The band gap, ionisation energy and electron affinity of films with (11-20) faces that contain nitrogen from calculation

Gathered in the table are 10 films with (11-20) faces that contain nitrogen, together with their band gap, ionisation energy and electron affinity as calculated with VASP using r2SCAN. The geometries entering these calculations stem from an earlier relaxation with PBE.

```
crystal             crystal structure                   film  band gap (eV)  ionisation energy (eV)  electron affinity (eV)
Sc3AlN4(11-20)                   R-3m                  4.7 Å            0.3                     3.5                   3.227
In3SbAsN(11-20)                  P3m1                  8.3 Å            0.4                     4.9                   4.532
SrMg2N2(11-20)                  P-3m1                  7.3 Å            1.0                     3.4                   2.407
InAlN2(11-20)                    P3m1                  8.3 Å            1.3                     5.4                   4.159
GaInAsN(11-20)                   P3m1                  3.7 Å            1.6                     5.4                   3.760
YAlN2(11-20)                      R3m                  6.8 Å            1.8                     3.6                   1.851
MgSiN2(11-20)                     R3m                  9.3 Å            1.9                     4.9                   2.986
AlBN2(11-20)                      R3m                  7.2 Å            2.3                     5.0                   2.708
AlN(11-20)                   wurtzite                  4.7 Å            2.5                     5.6                   3.083
Al5Ga3B2N10(11-20)                  –  8 Å, B at the surface            2.5                     5.5                   2.969
```

The data suggest that the band gap is generally larger in crystals whose ionisation energy is higher. One departure from the trend concerns InAlN2(11-20) and MgSiN2(11-20). Although the ionisation energy of InAlN2(11-20) is higher, at 5.4 eV compared with 4.9 eV, its band gap is smaller, 1.3 eV against 1.9 eV. The highest ionisation energy in the set belongs to AlN(11-20) (5.6 eV), and the lowest to SrMg2N2(11-20) (3.4 eV).